The density of states near the Fermi level and degree of spin polarisation near the Fermi level shown below for 10 crystals that contain ruthenium were calculated with TPSS, with every run done in VASP. The structures were not relaxed with the method used for these calculations. They come from an earlier relaxation with PBEsol.

```json
[
  {"crystal": "CoRu3", "structure": "Immm", "DOS within 0.2 eV of the Fermi level (states/eV per atom)": 1.38, "degree of spin polarisation (%)": 22},
  {"crystal": "CoRu5", "structure": "P-6m2", "DOS within 0.2 eV of the Fermi level (states/eV per atom)": 0.88, "degree of spin polarisation (%)": 3},
  {"crystal": "SrHfRu2O6", "structure": "Fm-3m", "DOS within 0.2 eV of the Fermi level (states/eV per atom)": 0.64, "degree of spin polarisation (%)": 70},
  {"crystal": "Fe3RuPb4", "structure": "R3", "DOS within 0.2 eV of the Fermi level (states/eV per atom)": 0.55, "degree of spin polarisation (%)": 29},
  {"crystal": "Co3RuSi4", "structure": "R3", "DOS within 0.2 eV of the Fermi level (states/eV per atom)": 0.48, "degree of spin polarisation (%)": 61},
  {"crystal": "CoRuBi2O6", "structure": "C2/m", "DOS within 0.2 eV of the Fermi level (states/eV per atom)": 0.30, "degree of spin polarisation (%)": 12},
  {"crystal": "Ca2HfRuO6", "structure": "C2/m", "DOS within 0.2 eV of the Fermi level (states/eV per atom)": 0.30, "degree of spin polarisation (%)": 100},
  {"crystal": "HfRuPb2O6", "structure": "C2/m", "DOS within 0.2 eV of the Fermi level (states/eV per atom)": 0.29, "degree of spin polarisation (%)": 99},
  {"crystal": "ZrRuPb2O6", "structure": "I4mm", "DOS within 0.2 eV of the Fermi level (states/eV per atom)": 0.27, "degree of spin polarisation (%)": 98},
  {"crystal": "Sr2HfRuO6", "structure": "C2/m", "DOS within 0.2 eV of the Fermi level (states/eV per atom)": 0.26, "degree of spin polarisation (%)": 100}
]
```

In this set, a higher density of states near the Fermi level generally comes with a lower degree of spin polarisation near the Fermi level, although the relation is not strict. The rule does not hold for every pair. Although SrHfRu2O6 has the higher density of states near the Fermi level (0.64 states/eV per atom, compared with 0.30 states/eV per atom for CoRuBi2O6), its degree of spin polarisation near the Fermi level of 70 % is higher than the 12 % of CoRuBi2O6. Whether all of these crystals can be made is not something calculations of this kind can answer. Some of them exist only on paper.